The table below lists the volume per atom, density and band gap of 6 crystals that contain oxygen, all calculated with r2SCANh in the unnamed plane-wave code.

```
crystal,structure,volume per atom (Å³),density (g/cm³),band gap (eV)
Gd3GaO6,R3,13.472,7.86,5.209
Nb6PbO16,Amm2,12.887,5.72,2.868
SrNb6O16,Amm2,12.800,5.08,3.006
GdGaO3,R3c,11.098,8.23,5.662
MgWO4,P2/c,10.843,6.95,4.700
GdGa3O6,R3,10.619,7.23,4.450
```

In this table, the band gap and the volume per atom show no clear relation to each other. Looking down the volume per atom column, the largest value belongs to Gd3GaO6 (13.472 Å³) and the smallest to GdGa3O6 (10.619 Å³).